# Calculated formation energies for crystals that contain strontium

For 13 crystals that contain strontium, the formation energies were computed at the PBE level with GPAW 26.7.0. The values are given in the table. Values of the mean atomic mass were taken from the formula of each crystal rather than from the calculations.

| crystal | formation energy (eV/atom) | mean atomic mass (u) |
|---|---|---|
| SrCaMg2H8 (P-3m1) | -0.2088 | 15.4 |
| BaSr2Sn3O9 (P-3m1) | -2.1658 | 54.2 |
| Ba4SrAl9 (R3m) | -0.2387 | 62.8 |
| BaSrZr2Te6 (P-6m2) | -1.1027 | 117.3 |
| SrTa3C6 (R3m) | 0.1296 | 70.3 |
| SrCaPt3O8 (R3m) | -1.3397 | 64.7 |
| SrSiGe2S5 (Cm) | -0.6213 | 46.8 |
| Sr5Si3 (I4/mcm) | -0.3939 | 65.3 |
| SrSnO3 (Imma) | -2.2044 | 50.9 |
| SrHfO3 (P4/mbm) | -3.3150 | 62.8 |
| Sr2TiIrO6 (P4/mcc) | -2.3573 | 51.1 |
| Ba3SrTaNbO9 (P3m1) | -2.9263 | 61.2 |
| Sr4PdPb (Pmn2_1) | -0.4506 | 110.7 |

Among these crystals, the formation energy was highest for SrTa3C6, with 0.1296 eV/atom, and lowest for SrHfO3, with -3.3150 eV/atom. No clear relation between the mean atomic mass and the formation energy was found in this table. The 6 crystals that contain oxygen had a mean formation energy of -2.3847 eV/atom, compared with -0.4123 eV/atom for the others.